Take 8 crystals of space group F-43m. Their elastic constant C11, Young's modulus, Debye temperature and Fermi velocity, as listed below, were obtained from LDA calculations in SIESTA 5.4.2.

| crystal | C11 (GPa) | Young's modulus (GPa) | elastic Debye temperature (K) | mean Fermi velocity (×10⁵ m/s) |
|---|---|---|---|---|
| LiAlPtSn | 127.2 | 58 | 202 | 7.0 |
| Li2CuPb | 80.2 | 84 | 277 | 10.5 |
| LiMgPtSn | 134.5 | 125 | 307 | 9.9 |
| Li2AlPt | 125.5 | 114 | 340 | 8.8 |
| Li2CuSn | 96.5 | 104 | 369 | 10.4 |
| Li2AlPd | 99.5 | 90 | 385 | 8.7 |
| Mn2FeSb | 294.3 | 232 | 435 | 1.5 |
| Li2CuGe | 109.0 | 126 | 456 | 9.7 |

The Fermi velocity and the elastic constant C11 tend to go opposite ways. A higher Fermi velocity usually comes with a lower elastic constant C11. There can be exceptions. Compare LiMgPtSn with Li2AlPd. The Fermi velocity is 9.9 ×10⁵ m/s for LiMgPtSn and 8.7 ×10⁵ m/s for Li2AlPd. The elastic constant C11 is 134.5 GPa for LiMgPtSn and 99.5 GPa for Li2AlPd. So here the trend breaks, since the elastic constant C11 of LiMgPtSn is higher.